The table holds calculated density and density of states near the Fermi level. It covers 6 crystals of space group P3m1. The method is PBE, and the program is VASP. The mean atomic mass follows directly from the formula of each crystal.

| crystal | density (g/cm³) | DOS within 0.2 eV of the Fermi level (states/eV per atom) | mean atomic mass (u) |
|---|---|---|---|
| Si3Ge4C | 4.1 | 0.07 | 48 |
| Ga3AsN2 | 5.6 | 0.13 | 52 |
| MnCuSe2 | 5.1 | 0.54 | 69 |
| InNiCu | 8.9 | 0.52 | 79 |
| TaW2CN2 | 15.3 | 0.34 | 98 |
| NiPdBiSb | 10.1 | 0.59 | 124 |

The density of states near the Fermi level ranges from 0.07 states/eV per atom for Si3Ge4C to 0.59 states/eV per atom for NiPdBiSb. A higher mean atomic mass tends to go with a higher density of states near the Fermi level. TaW2CN2 and MnCuSe2 are one exception to this. The mean atomic mass of TaW2CN2 is higher (98 u against 69 u). Its density of states near the Fermi level is lower (0.34 states/eV per atom against 0.54 states/eV per atom). With PBE, calculated volumes are typically a bit above measured ones. The densities are a bit below.